The table below lists the elastic constant C33 and minimum optical phonon frequency of 8 crystals that contain phosphorus, all of which I calculated with SevenNet-l3i5 in SevenNet.

```
crystal	structure	C33 (GPa)	min. optical phonon at Γ (cm⁻¹)
Cr6As5P	R32	152	55.5
Zn2PCl	P-6m2	72	-197.4
Mg2SnPCl3	P4/mmm	123	50.2
ZrFeP	P-62m	311	126.1
Fe2BiP	P-6m2	176	87.5
Al3AsPN	P3m1	142	42.9
Ti4P2C	P-62m	250	99.4
Nb4BPO2	P-3m1	393	54.5
```

In general I found that a higher elastic constant C33 goes together with a higher minimum optical phonon frequency, but not in every case. I noticed at least one case that does not fit. With 393 GPa, the elastic constant C33 of Nb4BPO2 is higher than the 176 GPa of Fe2BiP, but the minimum optical phonon frequency of Nb4BPO2 is lower, at 54.5 cm⁻¹ against 87.5 cm⁻¹. Of all the crystals in the table, ZrFeP has the highest minimum optical phonon frequency (126.1 cm⁻¹) and Zn2PCl the lowest (−197.4 cm⁻¹). The negative entries among the phonon frequencies are imaginary frequencies. Their presence tells me that this form of the structure is not stable.